## Crystals of space group Pm compared by formation energies

For 11 crystals of space group Pm, the table gives the formation energies as calculated with PBE in Quantum ESPRESSO 7.5. The mean atomic mass is fixed by the formula and needs no calculation.

| crystal | formation energy (eV/atom) | mean atomic mass (u) |
|---|---|---|
| Si8GeC7 | -0.01 | 23.8 |
| AlB5Sb3N3 | 0.26 | 40.7 |
| TiNb2WO8 | -2.46 | 45.5 |
| AlGa2InP4 | -0.41 | 50.6 |
| Ti4PtSi3 | -0.73 | 58.9 |
| Mn3Co4WP4 | -0.58 | 59.0 |
| TiTa2WO8 | -2.49 | 60.1 |
| TiNiPdPtSi4 | -0.48 | 65.0 |
| NiPdPt6Si8 | -0.63 | 97.5 |
| Ta2PtWGe4 | 0.07 | 128.9 |
| Hg4Te2SeS | -0.13 | 146.1 |

No consistent trend links the formation energy to the mean atomic mass among the crystals listed. Of all crystals listed, AlB5Sb3N3 shows the highest formation energy, at 0.26 eV/atom, while TiTa2WO8 shows the lowest, at -2.49 eV/atom.